Listed here are the volume per atom, elastic constant C11, elastic constant C33 and elastic constant C44 of 8 crystals of space group I4/mmm that contain nitrogen, as obtained from PBEsol calculations run in VASP.

<table>
<tr><th>crystal</th><th>volume per atom (Å³)</th><th>C11 (GPa)</th><th>C33 (GPa)</th><th>C44 (GPa)</th></tr>
<tr><td>Al2InN3</td><td>9.956</td><td>465</td><td>344.0</td><td>188.29</td></tr>
<tr><td>Ga2InN3</td><td>10.615</td><td>394</td><td>312.6</td><td>144.56</td></tr>
<tr><td>HfNb2CN2</td><td>10.998</td><td>517</td><td>712.2</td><td>112.08</td></tr>
<tr><td>Sc3InN4</td><td>11.560</td><td>370</td><td>361.8</td><td>150.21</td></tr>
<tr><td>YSc2GaN4</td><td>11.699</td><td>333</td><td>384.1</td><td>128.58</td></tr>
<tr><td>Mg2ZnN2</td><td>11.850</td><td>248</td><td>363.9</td><td>30.74</td></tr>
<tr><td>Ti2N2O</td><td>13.951</td><td>220</td><td>253.5</td><td>27.98</td></tr>
<tr><td>RbN2</td><td>20.900</td><td>25</td><td>100.5</td><td>4.69</td></tr>
</table>

Of the crystals in the table, RbN2 has the largest volume per atom (20.900 Å³) and Al2InN3 the smallest (9.956 Å³). On the whole, a larger volume per atom goes together with a lower elastic constant C11 in this table. The tendency does not hold for HfNb2CN2 and Al2InN3. With 10.998 Å³ against 9.956 Å³, HfNb2CN2 has the larger volume per atom, but with 517 GPa against 465 GPa, its elastic constant C11 is higher. The mean volume per atom is 10.710 Å³ for the 3 crystals that contain indium and 13.880 Å³ for all others.